### Bismuth-doped crystals compared by distance to the site's neighbours, change in volume per atom and substitution energy

The following table gives calculated distance to the site's neighbours, change in volume per atom and substitution energy for 9 bismuth-doped crystals. The calculations used r2SCAN and were carried out in VASP 6.6.1.

| crystal | crystal structure | defect | mean distance to neighbours (Å) | change in volume (%) | substitution energy (eV) |
|---|---|---|---|---|---|
| In2SbAs | P3m1 | Bi-doped, cell of 36 atoms | 2.86 | 0.51 | 0.44 |
| Cu2ZnSnSe4 | I-4 | Bi-doped, cell of 32 atoms | 2.76 | 1.30 | 1.00 |
| AlAs | zinc blende | Bi-doped, cell of 54 atoms | 2.64 | 1.27 | 1.77 |
| WSnO5 | C2 | Bi-doped, cell of 28 atoms | 2.21 | 2.67 | 2.93 |
| SiGe2Sn3N8 | Imm2 | Bi-doped, cell of 28 atoms | 2.29 | 4.59 | 3.43 |
| MoSi2 | P6_222 | Bi-doped, cell of 27 atoms | 2.77 | 4.32 | 4.75 |
| SiC | P6_3mc | Bi-doped, cell of 32 atoms | 2.17 | 4.55 | 7.02 |
| Zr2Hf2CN3 | P3m1 | Bi-doped, cell of 32 atoms | 2.45 | 2.23 | 7.28 |
| WO3 | P4/ncc | Bi-doped, cell of 32 atoms | 2.06 | −1.04 | 8.46 |

In this table, change in volume per atom and substitution energy show no clear relation to each other. Splitting the table by whether the crystals contain silicon gives a mean change in volume per atom of 4.49 % for those 3 crystals and 1.16 % for the rest. The change in volume per atom spans a range from −1.04 % for Bi-doped WO3 up to 4.59 % for Bi-doped SiGe2Sn3N8. Although the change in volume per atom of Bi-doped SiGe2Sn3N8 (4.59 %) almost matches that of Bi-doped SiC (4.55 %), the substitution energy does not: 3.43 eV against 7.02 eV. Each defect is taken as neutral, and its energy is given for exchange of atoms with the pure elements.